The following table gives calculated values of the substitution energy, change in volume per atom, distance to the site's neighbours and density of states near the Fermi level for 6 niobium-doped crystals that contain iridium. All calculations were carried out with r2SCAN in the unnamed plane-wave code.

| crystal | crystal structure | defect | substitution energy (eV) | change in volume (%) | mean distance to neighbours (Å) | DOS within 0.4 eV of the Fermi level (states/eV per atom) |
|---|---|---|---|---|---|---|
| Ti3In3Ir2 | P-62m | Nb-doped, cell of 24 atoms | 0.89 | 0.438 | 2.92 | 0.47 |
| TaAl4Ir5 | P4/mmm | Nb-doped, cell of 40 atoms | 0.03 | 0.041 | 2.87 | 0.19 |
| VIr | P4/mmm | Nb-doped, cell of 32 atoms | 0.03 | 1.151 | 2.76 | 0.99 |
| VIr3 | Cu3Au type | Nb-doped, cell of 32 atoms | -0.41 | 0.953 | 2.73 | 0.55 |
| IrWO5 | Amm2 | Nb-doped, cell of 28 atoms | -2.03 | 0.722 | 1.98 | 0.24 |
| Ir | fcc | Nb-doped, cell of 36 atoms | -2.21 | 0.547 | 2.73 | 0.88 |

Of all the crystals listed, Nb-doped Ti3In3Ir2 had the largest distance to the site's neighbours and Nb-doped IrWO5 the smallest. Where the distance to the site's neighbours was larger, the substitution energy was mostly higher too. This did not hold for Nb-doped Ir and Nb-doped IrWO5. The distance to the site's neighbours of Nb-doped Ir was larger (2.73 Å against 1.98 Å), while its substitution energy was lower (-2.21 eV against -2.03 eV). The distance to the site's neighbours of Nb-doped VIr, 2.76 Å, lay close to that of Nb-doped Ir, 2.73 Å. Their substitution energy, on the other hand, was clearly different: 0.03 eV against -2.21 eV.

Only neutral defects were considered, with energies defined for exchange of atoms with the pure elements.